**Overview of maximum atomic spin moment and maximum gap near the Fermi level in point defects in crystals that contain oxygen**

The table below lists the maximum atomic spin moment and maximum gap near the Fermi level of 12 point defects in crystals that contain oxygen, all calculated with PBE+D3 in SIESTA. The geometries going into these calculations come from a prior relaxation with PBE.

```json
[
  {"crystal": "SiO2", "crystal structure": "P3_221", "defect": "N-doped, cell of 27 atoms", "max. spin moment of an atom (μB)": 0.72, "max. gap near the Fermi level (eV)": 4.10},
  {"crystal": "La2O3", "crystal structure": "P-3m1", "defect": "As-doped, cell of 30 atoms", "max. spin moment of an atom (μB)": 0.65, "max. gap near the Fermi level (eV)": 2.54},
  {"crystal": "SiGeO4", "crystal structure": "P2/c", "defect": "Ge vacancy, cell of 23 atoms", "max. spin moment of an atom (μB)": 0.55, "max. gap near the Fermi level (eV)": 2.43},
  {"crystal": "MgZnCdO3", "crystal structure": "Cm", "defect": "Cd vacancy (site 1 of 2), cell of 35 atoms", "max. spin moment of an atom (μB)": 0.41, "max. gap near the Fermi level (eV)": 0.96},
  {"crystal": "MgGaInO4", "crystal structure": "R3m", "defect": "Ga vacancy, cell of 27 atoms", "max. spin moment of an atom (μB)": 0.69, "max. gap near the Fermi level (eV)": 1.55},
  {"crystal": "Al3InO6", "crystal structure": "R3", "defect": "Al vacancy (site 1 of 3), cell of 39 atoms", "max. spin moment of an atom (μB)": 0.36, "max. gap near the Fermi level (eV)": 3.39},
  {"crystal": "GaIn3O6", "crystal structure": "R3", "defect": "In vacancy (site 2 of 3), cell of 39 atoms", "max. spin moment of an atom (μB)": 0.52, "max. gap near the Fermi level (eV)": 0.74},
  {"crystal": "AlGaO3", "crystal structure": "R32", "defect": "Ga vacancy, cell of 39 atoms", "max. spin moment of an atom (μB)": 0.46, "max. gap near the Fermi level (eV)": 3.34},
  {"crystal": "Mg2Zn5O7", "crystal structure": "R3m", "defect": "Zn vacancy (site 1 of 5), cell of 41 atoms", "max. spin moment of an atom (μB)": 0.42, "max. gap near the Fermi level (eV)": 1.13},
  {"crystal": "Cs2O", "crystal structure": "R-3m", "defect": "Cs vacancy, cell of 35 atoms", "max. spin moment of an atom (μB)": 0.16, "max. gap near the Fermi level (eV)": 0.64},
  {"crystal": "Mg2Zn3O5", "crystal structure": "R3m", "defect": "Mg vacancy (site 1 of 2), cell of 29 atoms", "max. spin moment of an atom (μB)": 0.43, "max. gap near the Fermi level (eV)": 1.42},
  {"crystal": "Al3GaO6", "crystal structure": "R-3", "defect": "Cd-doped, cell of 40 atoms", "max. spin moment of an atom (μB)": 0.11, "max. gap near the Fermi level (eV)": 3.73}
]
```

The maximum gap near the Fermi level does not follow the maximum atomic spin moment in any obvious pattern within this set.